Table of maximum atomic spin moments for crystals that contain chromium

For 20 crystals that contain chromium, we calculated the maximum atomic spin moments with LDA, using SIESTA. The results are collected in the table. Note the two steps: the structures were relaxed with PBEsol, and the properties were calculated afterwards with a different method. The mean atomic mass follows from the formula of each crystal, so it is not a calculated result.

```
crystal       structure  mean atomic mass (u)  max. spin moment of an atom (μB)
MnCrO4             Cmmm                 28.49                              2.22
LiCrS2             C2/m                 30.76                              2.54
CrN              I4/mmm                 33.00                              2.02
ZnCr4CuO8         I-4m2                 33.21                              2.47
NaCrS2            P-3m1                 34.78                              2.83
MnCr4FeB4          P4/m                 36.20                              1.41
KCrS2              R-3m                 38.80                              3.04
CrSnO4             Cmmm                 39.12                              1.98
CrFe4              C2/m                 55.08                              2.10
Cr2HgS4          spinel                 61.83                              2.97
CrAs          NiAs type                 63.46                              2.23
Ta3NbCr2C6         Pmm2                 67.65                              1.96
Hf4NbCrN6         P-3m1                 78.58                              1.79
CrSb        zinc blende                 86.88                              3.12
Ta2CrC2            R-3m                 87.58                              1.33
CrTe          NiAs type                 89.80                              3.48
CrIr3Si4             R3                 92.62                              0.43
MnCrIr6Si8           R3                 92.81                              1.58
VCr2Te4            C2/m                 95.05                              2.91
CrSb2              Pnnm                 98.51                              1.98
```

Of all crystals in the table, CrTe has the largest maximum atomic spin moment (3.48 μB), and CrIr3Si4 has the smallest maximum atomic spin moment (0.43 μB). The maximum atomic spin moment does not follow the mean atomic mass in any clear way here.